### Lattice parameter a and Fermi velocity for a set of crystals with the Heusler structure

This table covers 11 crystals with the Heusler structure. The lattice parameter a and Fermi velocity shown for each were calculated with rev-vdW-DF2, with CP2K as the code.

```
crystal	a (Å)	mean Fermi velocity (×10⁵ m/s)
LiPt2Ge	6.09	5.34
LiMgPd2	6.18	10.75
Ti2PtMo	6.26	3.39
Ti2AlMo	6.33	3.14
ScAlPd2	6.36	6.32
ScGaPd2	6.36	6.30
ScInPd2	6.55	6.41
Hf2ZnPd	6.62	3.04
CuAu2Sn	6.66	8.83
LuPd2Sn	6.72	5.74
Lu2TlAg	7.25	2.78
```

Comparing the Fermi velocity with the lattice parameter a across the table shows no clear pattern. The lattice parameter a is largest for Lu2TlAg (7.25 Å) and smallest for LiPt2Ge (6.09 Å).